Table: elastic constant C12, elastic constant C11 and Young's modulus of crystals with the rock-salt structure

The table below lists 13 crystals with the rock-salt structure with their elastic constant C12, elastic constant C11 and Young's modulus. All values were calculated with SCAN in VASP 6.6.1.

| crystal | C12 (GPa) | C11 (GPa) | Young's modulus (GPa) |
|---|---|---|---|
| KI | 3.5 | 33 | 17.70 |
| RbF | 13.6 | 70 | 38.14 |
| InS | 62.2 | 76 | 34.87 |
| CsI | 1.4 | 25 | 12.21 |
| ZrC | 107.8 | 479 | 413.03 |
| InN | 140.7 | 311 | 284.22 |
| VC | 168.9 | 673 | 599.60 |
| HfN | 119.4 | 636 | 423.36 |
| LiF | 50.6 | 156 | 148.31 |
| TaN | 155.1 | 777 | 300.23 |
| TaC | 140.7 | 767 | 568.14 |
| PbSe | 15.2 | 132 | 75.86 |
| PbTe | 6.5 | 118 | 66.78 |

- On the whole, a higher elastic constant C11 tends to come with a higher elastic constant C12.
- PbSe and InS go against this tendency. With an elastic constant C11 of 132 GPa, PbSe is above InS (76 GPa), while the elastic constant C12 of PbSe, 15.2 GPa, is lower than that of InS, 62.2 GPa.
- VC has the highest elastic constant C12 of all entries (168.9 GPa), while CsI has the lowest (1.4 GPa).